# Distance to the site's neighbours and maximum gap near the Fermi level of point defects in crystals that contain silicon from calculation

The table below lists 17 point defects in crystals that contain silicon together with their distance to the site's neighbours and maximum gap near the Fermi level, all of which were calculated with PBEsol in Quantum ESPRESSO 7.5.

\begin{tabular}{lrrrr}
\hline
crystal & crystal structure & defect & mean distance to neighbours (Å) & max. gap near the Fermi level (eV) \\
\hline
ZnCdSiO4 & I2\_12\_12\_1 & F-doped, cell of 28 atoms & 1.67 & 1.9 \\
Ge2SiN4 & I-42d & Sb-doped, cell of 28 atoms & 2.08 & 1.4 \\
Si7Ge & R3m & Ga-doped, cell of 32 atoms & 2.38 & 0.3 \\
Mg2SiSnN4 & I-4 & 25\% S & 2.29 & 0.9 \\
SiGe5N8 & R-3m & Ga-doped, cell of 28 atoms & 1.93 & 2.3 \\
BaAl2Si2O8 & P-3 & Sn-doped, cell of 39 atoms & 1.93 & 4.0 \\
SiGeO4 & I4\_1md & Al-doped, cell of 36 atoms & 1.88 & 3.3 \\
Si3N4 & P6\_3/m & C-doped, cell of 42 atoms & 1.81 & 2.7 \\
Si3SnO8 & Cmmm & Sb-doped, cell of 24 atoms & 2.07 & 1.4 \\
SiSn3O8 & Cmmm & F-doped, cell of 24 atoms & 2.16 & 0.8 \\
ZnCdSiGeO6 & R3 & Ga-doped, cell of 40 atoms & 1.98 & 2.3 \\
Si5Ge3 & P-43m & Ga-doped, cell of 32 atoms & 2.41 & 0.3 \\
Si & diamond & 6.25\% Al & 2.41 & 0.2 \\
TiSiC2 & P6\_3mc & V-doped, cell of 32 atoms & 1.92 & 1.0 \\
TiSiO4 & P2/c & 4.17\% N & 1.92 & 1.4 \\
Si2Ge3SnN8 & Imm2 & Al-doped, cell of 28 atoms & 2.00 & 2.2 \\
Rb2SiF6 & Fm-3m & O-doped, cell of 36 atoms & 1.73 & 5.5 \\
\hline
\end{tabular}

Crystals with a larger distance to the site's neighbours tend to have a smaller maximum gap near the Fermi level, although this is a tendency rather than a strict rule. Sn-doped BaAl2Si2O8 and F-doped ZnCdSiO4 run against this tendency. Sn-doped BaAl2Si2O8 has the larger distance to the site's neighbours (1.93 Å against 1.67 Å), while its maximum gap near the Fermi level of 4.0 eV is larger than the 1.9 eV of F-doped ZnCdSiO4. Although Sn-doped BaAl2Si2O8 and V-doped TiSiC2 hardly differ in distance to the site's neighbours (1.93 Å and 1.92 Å), they are clearly apart in maximum gap near the Fermi level, the values being 4.0 eV for Sn-doped BaAl2Si2O8 and 1.0 eV for V-doped TiSiC2.